# Volume per atom, Poisson's ratio and shear modulus of crystals of the Cu3Au type

For 13 crystals of the Cu3Au type, the volume per atom, Poisson's ratio and shear modulus were calculated with PET-OMAD-S using UPET 0.3.1. The values are given below.

| crystal | volume per atom (Å³) | Poisson's ratio | shear modulus (GPa) |
|---|---|---|---|
| CaLa3 | 35.752 | 0.3379 | 8.2 |
| NaPb3 | 28.587 | 0.3242 | 13.4 |
| Mg3Bi | 23.775 | 0.3588 | 13.6 |
| LaHg3 | 25.552 | 0.3640 | 14.4 |
| Al3Cu | 14.707 | 0.3238 | 33.8 |
| AuPd3 | 15.122 | 0.3927 | 40.0 |
| Ag3Au | 16.648 | 0.3478 | 41.6 |
| LiAu3 | 15.776 | 0.3441 | 41.6 |
| CdPt3 | 15.726 | 0.3669 | 57.2 |
| Ni3Ge | 10.931 | 0.3052 | 93.2 |
| AgRh3 | 14.183 | 0.3126 | 98.8 |
| NbRh3 | 14.197 | 0.2555 | 145.6 |
| PtRh3 | 13.835 | 0.2723 | 160.2 |

The smallest volume per atom is obtained for Ni3Ge (10.931 Å³) and the largest volume per atom for CaLa3 (35.752 Å³). A higher shear modulus mostly goes together with a smaller volume per atom in this table. A counterexample is given by Ag3Au and Al3Cu. Although Ag3Au has the higher shear modulus (41.6 GPa against 33.8 GPa), a larger volume per atom is obtained for it (16.648 Å³ against 14.707 Å³). This is also observed for NbRh3 and Ni3Ge. Here, NbRh3 is found to have the higher shear modulus of the two (145.6 GPa, against 93.2 GPa for Ni3Ge), but a volume per atom of 14.197 Å³, which is larger than the 10.931 Å³ of Ni3Ge.